For 12 point defects in crystals that contain oxygen we have calculated the maximum gap near the Fermi level and maximum atomic spin moment with r2SCAN, and the runs were done in VASP 6.6.1. The results are tabulated below.

| crystal | crystal structure | defect | max. gap near the Fermi level (eV) | max. spin moment of an atom (μB) |
|---|---|---|---|---|
| CaLi2SiO4 | I-42m | Ca-on-Li antisite, cell of 32 atoms | 5.5 | 0.22 |
| BaGeB2O6 | R-3 | Ga-doped, cell of 70 atoms | 4.8 | 0.08 |
| BaAl2O4 | P6_322 | Cd-doped, cell of 42 atoms | 3.8 | 0.17 |
| MgAl2Ga2CdO8 | Imm2 | Mg-on-Al antisite, cell of 28 atoms | 3.5 | 0.14 |
| MgZnSiO4 | Imma | Zn vacancy, cell of 27 atoms | 3.4 | 0.21 |
| K3NbO8 | I-42m | K vacancy (8-fold site), cell of 23 atoms | 3.0 | 0.11 |
| Na2MgC2O6 | R-3 | Hg-doped, cell of 44 atoms | 2.7 | 0.42 |
| Ba2CuO2F | R-3m | Ba vacancy, cell of 41 atoms | 2.7 | 0.25 |
| HfWO5 | Cc | Nb-doped, cell of 28 atoms | 2.2 | 0.60 |
| K2BrClO6 | R3m | Cl vacancy, cell of 69 atoms | 2.1 | 0.37 |
| Na3BiO4 | P2/c | Na vacancy (site 3 of 3), cell of 31 atoms | 0.7 | 0.43 |
| MoO3 | P2_1/c | Si-doped, cell of 32 atoms | 0.6 | 0.71 |

Maximum atomic spin moment and maximum gap near the Fermi level broadly run against each other here: a larger maximum atomic spin moment usually comes with a smaller maximum gap near the Fermi level. Compare the Ca-on-Li antisite in CaLi2SiO4 and the K vacancy in K3NbO8. Although the Ca-on-Li antisite in CaLi2SiO4 has the larger maximum atomic spin moment (0.22 μB, with 0.11 μB for the K vacancy in K3NbO8), its maximum gap near the Fermi level is larger, at 5.5 eV against 3.0 eV. Maximum gap near the Fermi level runs from 0.6 eV for Si-doped MoO3 up to 5.5 eV for the Ca-on-Li antisite in CaLi2SiO4.